### Calculated maximum atomic spin moment and band gap for crystals that contain chromium

The table below lists the maximum atomic spin moment and band gap of 10 crystals that contain chromium, which I calculated with mBJ in VASP. Structural relaxation was done separately, with PBE, before the calculations reported here. I derived the mean atomic mass from each formula. It is not an output of the calculations.

```
crystal             max. spin moment of an atom (μB)  mean atomic mass (u)  band gap (eV)
LiMg6CrO8 (P4/mmm)                               2.7                 20.80           2.04
LiCrO2 (C2/m)                                    2.7                 22.73           3.27
NaCrO2 (C2/m)                                    2.7                 26.75           3.61
Cr3FeO6 (R3)                                     4.1                 30.78           2.03
CuCrO2 (C2/m)                                    2.7                 36.88           1.96
LiCrSeS (R3m)                                    2.8                 42.49           1.53
NaCrSeS (R3m)                                    2.8                 46.50           1.86
KCrSeS (R3m)                                     2.9                 50.53           2.04
NaCrSe2 (C2/m)                                   2.8                 58.23           1.74
CrAgSeS (R3m)                                    2.8                 67.72           1.20
```

Sorting the table by mean atomic mass puts most crystals in roughly the reverse order by band gap, so a higher mean atomic mass usually means a smaller band gap. Not every crystal fits. Compared with CuCrO2, KCrSeS has a higher mean atomic mass (50.53 u versus 36.88 u) but a larger band gap (2.04 eV versus 1.96 eV). Taking only the 5 crystals that contain selenium, I get a mean band gap of 1.67 eV, compared with 2.58 eV for all other entries.